# Fermi velocity, formation energy and mean nearest-neighbour distance calculated for crystals of space group R3m

The following table gathers 7 crystals of space group R3m. For each of them, the Fermi velocity, formation energy and mean nearest-neighbour distance were obtained by calculation with PBE in Quantum ESPRESSO.

| crystal | mean Fermi velocity (×10⁵ m/s) | formation energy (eV/atom) | mean nearest-neighbour distance (Å) |
|---|---|---|---|
| GaAuAsP | 6.123 | -0.0676 | 2.43 |
| CuBiSe2 | 3.316 | -0.1077 | 2.57 |
| BaHfBiSb | 5.630 | -0.6206 | 3.11 |
| CaNiPI | 2.308 | -0.7675 | 2.65 |
| TiAgS2 | 3.387 | -0.8407 | 2.54 |
| HfAgS2 | 4.886 | -0.9168 | 2.63 |
| ZrAgS2 | 4.557 | -0.9705 | 2.64 |

The highest Fermi velocity in the table belongs to GaAuAsP (6.123 ×10⁵ m/s), the lowest to CaNiPI (2.308 ×10⁵ m/s). For the crystals at hand, the formation energy does not follow the Fermi velocity in any recognisable way. Along the series TiAgS2 3.387 ×10⁵ m/s, ZrAgS2 4.557 ×10⁵ m/s, HfAgS2 4.886 ×10⁵ m/s, in which a single element moves down its group, the Fermi velocity goes up with every step.